## Calculation of effective electron mass, linear thermal expansion coefficient at 300 K and c-axis lattice thermal conductivity at 300 K for crystals of space group R-3m

The table lists the effective electron mass, linear thermal expansion coefficient at 300 K and c-axis lattice thermal conductivity at 300 K of 9 crystals of space group R-3m, as calculated with PBEsol in Quantum ESPRESSO.

| crystal | electron mass (mₑ) | linear thermal expansion at 300 K (×10⁻⁶/K) | c-axis lattice thermal conductivity at 300 K (W/(m K)) |
|---|---|---|---|
| NaCoO2 | 1.1 | 10 | 13 |
| CdGeN2 | 0.1 | 11 | 5 |
| NaRhO2 | 0.8 | 11 | 8 |
| GaInN2 | 0.3 | 13 | 5 |
| RbLaS2 | 0.6 | 15 | 2 |
| RbTlO2 | 0.3 | 15 | 3 |
| RbLaSe2 | 0.6 | 16 | 1 |
| NaTlO2 | 0.2 | 17 | 4 |
| Ca2PBr | 0.4 | 20 | 1 |

A mean c-axis lattice thermal conductivity at 300 K of 8 W/(m K) is found for the 3 crystals that contain sodium, compared with 3 W/(m K) for the rest. Where the linear thermal expansion coefficient at 300 K is larger, the c-axis lattice thermal conductivity at 300 K is mostly lower. This tendency is not followed by NaTlO2 and RbLaS2. Although NaTlO2 has the larger linear thermal expansion coefficient at 300 K (17 ×10⁻⁶/K, compared with 15 ×10⁻⁶/K for RbLaS2), its c-axis lattice thermal conductivity at 300 K of 4 W/(m K) is higher than the 2 W/(m K) of RbLaS2.